Calculations with PBE in VASP 6.6.1 supply the density and mean nearest-neighbour distance of the 12 crystals of three elements gathered in the following table. Unlike the other columns, the mean atomic mass comes from the formula, not from the calculations.

| crystal | density (g/cm³) | mean atomic mass (u) | mean nearest-neighbour distance (Å) |
|---|---|---|---|
| YAl7N8 (P3m1) | 3.53 | 24 | 1.9263 |
| LiTaN2 (R-3m) | 7.10 | 54 | 1.9288 |
| TiWO4 (P-42_1m) | 7.34 | 49 | 1.9809 |
| InCuO (P4_222) | 5.78 | 65 | 2.0156 |
| FeNiO2 (P4/mmm) | 6.23 | 37 | 2.1059 |
| Mg3CO (Cmme) | 2.36 | 20 | 2.1881 |
| La3ScO6 (R-3) | 5.54 | 56 | 2.2360 |
| Al2Ga3P5 (R3m) | 3.33 | 42 | 2.3819 |
| CdZnS2 (R3m) | 4.36 | 60 | 2.4095 |
| Sb4P3Cl3 (Cm) | 3.84 | 69 | 2.4649 |
| Ni3PdPt4 (P4mm) | 15.84 | 133 | 2.6119 |
| Mg2BiCl (R3m) | 4.37 | 73 | 2.6648 |

At the top of the range in mean nearest-neighbour distance stands Mg2BiCl with 2.6648 Å, while YAl7N8, with 1.9263 Å, sits at the bottom. Crystals with a higher mean atomic mass mostly have a larger mean nearest-neighbour distance as well. Against this tendency, LiTaN2 has a higher mean atomic mass than Mg3CO (54 u against 20 u) but a smaller mean nearest-neighbour distance (1.9288 Å against 2.1881 Å).